# Calculated minimum direct gaps for crystals that contain cadmium

The table below gives the minimum direct gaps of 13 crystals that contain cadmium, calculated with r2SCAN+D3(BJ) in VASP. The geometries used here are not relaxed with the same method as the properties. They come from an earlier relaxation with PBEsol. The column for mean atomic mass follows from each formula alone and is independent of the calculations.

| crystal | structure | minimum direct gap (eV) | mean atomic mass (u) |
|---|---|---|---|
| CdSnO3 | R32 | 1.2 | 55.8 |
| Cd8SeS7 | P3m1 | 1.3 | 75.2 |
| HgCdTe2 | P3m1 | 0.3 | 142.1 |
| Zn3CdSe4 | P3m1 | 1.5 | 78.1 |
| NaCdHBr2 | Pmmm | 3.1 | 59.2 |
| CdCN2 | I-42d | 3.2 | 38.1 |
| Cd5SeS4 | Cm | 1.4 | 76.9 |
| CdSnO3 | Pnma | 1.5 | 55.8 |
| K4CdP2 | R-3m | 1.3 | 47.2 |
| CdPbTe2 | P3m1 | 1.7 | 143.7 |
| MgCd5Se4S2 | P3m1 | 1.4 | 80.5 |
| ZnCdTe2 | P3m1 | 1.4 | 108.2 |
| ZnCdO2 | P-4m2 | 0.4 | 52.4 |

The minimum direct gap ranges from 0.3 eV for HgCdTe2 up to 3.2 eV for CdCN2. In this table the mean atomic mass and the minimum direct gap vary without any obvious connection to one another. Comparing HgCdTe2 with CdPbTe2 shows that similar mean atomic masses (142.1 u, 143.7 u) can coexist with quite different minimum direct gaps (0.3 eV, 1.7 eV).